We calculated the transverse speed of sound and band gap of 7 crystals of space group I-4m2 with PBE+D3(BJ), using CP2K 2026.2. The values are collected below.

| crystal | transverse speed of sound (km/s) | band gap (eV) |
|---|---|---|
| In3As2N | 2.1 | 0.000 |
| GaIn2N3 | 3.1 | 0.000 |
| AlIn2As3 | 2.4 | 0.247 |
| Al3As2N | 3.6 | 0.300 |
| Cd3SeS2 | 1.7 | 0.846 |
| Al3As2P | 3.6 | 1.548 |
| Zn3SeS2 | 2.6 | 1.711 |

Averaged over the 3 crystals that contain aluminium, the transverse speed of sound is 3.2 km/s. For the rest it is 2.4 km/s. Knowing the band gap of a crystal in this table says little about its transverse speed of sound. Calculations with PBE+D3(BJ) usually yield band gaps that are smaller than measured.